The net spin moments per atom of crystals that contain oxygen

None of the numbers in this table were measured. They are the net spin moments per atom of 14 crystals that contain oxygen, computed with PBE in SIESTA 5.4.2. Only the mean atomic mass does not come from the calculations, since it is determined by the formula.

```
crystal,structure,mean atomic mass (u),net moment per atom (μB)
FeHO2,Pnma,22.21,0.00
TiV3O8,Pmmm,27.39,0.25
Ti3NbO8,C222,30.37,0.03
Ca2ScRuO6,R-3,32.22,0.30
Mn2FeO3,P2/m,35.62,2.23
MgZn4CuO6,P3m1,37.11,0.04
YVO3,Pnma,37.57,0.40
MnCuO2,C2/m,37.62,1.00
HfTiV2O8,Cm,38.02,0.17
MnZn5O6,Cm,39.82,0.41
GaCoAgO3,Pmn2_1,47.42,0.51
BaCaRuO4,I4mm,48.92,0.11
TaVO4,P2_1,49.31,0.33
TiBiO3,cubic perovskite,60.97,0.03
```

- Knowing the net spin moment per atom of a crystal here tells us little about its mean atomic mass.
- No crystal here exceeds Mn2FeO3 in net spin moment per atom, which reaches 2.23 μB, and none falls below FeHO2, at 0.00 μB.
- If we separate the 3 crystals that contain manganese from the rest, the mean net spin moment per atom comes to 1.21 μB for that group and 0.20 μB for the others.